In the table below are the net spin moment per atom, mean nearest-neighbour distance and ionisation energy of 12 single layers. These values were not taken from elsewhere but calculated by us with PBEsol in GPAW.

```json
[
  {"crystal": "NiRuF6", "net moment per atom (μB)": 0.50, "mean nearest-neighbour distance (Å)": 1.939, "ionisation energy (eV)": 6.881},
  {"crystal": "NiRuI6", "net moment per atom (μB)": 0.00, "mean nearest-neighbour distance (Å)": 2.616, "ionisation energy (eV)": 5.232},
  {"crystal": "FeCl3", "net moment per atom (μB)": 1.25, "mean nearest-neighbour distance (Å)": 2.375, "ionisation energy (eV)": 7.000},
  {"crystal": "MnGeP2Se6", "net moment per atom (μB)": 0.50, "mean nearest-neighbour distance (Å)": 2.315, "ionisation energy (eV)": 4.918},
  {"crystal": "CrAgP2Se6", "net moment per atom (μB)": 0.30, "mean nearest-neighbour distance (Å)": 2.309, "ionisation energy (eV)": 5.371},
  {"crystal": "Na2ReI4Br2", "net moment per atom (μB)": 0.33, "mean nearest-neighbour distance (Å)": 2.705, "ionisation energy (eV)": 6.014},
  {"crystal": "NiCl2O8", "net moment per atom (μB)": 0.18, "mean nearest-neighbour distance (Å)": 1.510, "ionisation energy (eV)": 7.700},
  {"crystal": "MnCdCl4", "net moment per atom (μB)": 0.83, "mean nearest-neighbour distance (Å)": 2.537, "ionisation energy (eV)": 6.214},
  {"crystal": "CoNi2Cl6", "net moment per atom (μB)": 0.78, "mean nearest-neighbour distance (Å)": 2.362, "ionisation energy (eV)": 6.185},
  {"crystal": "CoF2", "net moment per atom (μB)": 1.00, "mean nearest-neighbour distance (Å)": 2.042, "ionisation energy (eV)": 5.872},
  {"crystal": "CdNi2Cl6", "net moment per atom (μB)": 0.44, "mean nearest-neighbour distance (Å)": 2.388, "ionisation energy (eV)": 6.582},
  {"crystal": "MnBi2Se4", "net moment per atom (μB)": 0.71, "mean nearest-neighbour distance (Å)": 2.766, "ionisation energy (eV)": 5.094}
]
```

- The largest net spin moment per atom in the table belongs to FeCl3 (1.25 μB), and the smallest to NiRuI6 (0.00 μB).
- Knowing the ionisation energy of a crystal in this table tells us little about its net spin moment per atom.
- For the rest of the table the mean net spin moment per atom is 0.70 μB, whereas for the 5 crystals that contain nickel it is 0.38 μB.